# Crystals of space group P6_3/mmc: maximum zone-centre phonon frequency without LO shift, formation energy and elastic constant C11

The table below lists the maximum zone-centre phonon frequency without LO shift, formation energy and elastic constant C11 of 9 crystals of space group P6_3/mmc. All values were calculated with MACE-MPA-0 in MACE.

```
crystal  max. phonon at Γ, no LO shift (cm⁻¹)  formation energy (eV/atom)  C11 (GPa)
TaB2                                    805.0                      −0.677     607.00
LuTaN2                                  674.8                      −1.641     585.66
MnBeN2                                  637.9                      −0.282      36.46
BaZrS3                                  348.1                      −1.756      66.63
Ti2In                                   233.2                      −0.136     204.20
CaInAs                                  194.5                      −0.453      55.15
BaZrTe3                                 183.7                      −1.208      62.57
InGe2N                                  181.4                       0.372      11.16
Na2InSn                                 156.6                      −0.143      32.02
```

When the crystals are compared, those with a higher elastic constant C11 usually also show a higher maximum zone-centre phonon frequency without LO shift, though there may be exceptions. An exception is Ti2In: its elastic constant C11 is higher than that of MnBeN2 (204.20 GPa against 36.46 GPa), yet its maximum zone-centre phonon frequency without LO shift is lower (233.2 cm⁻¹ against 637.9 cm⁻¹).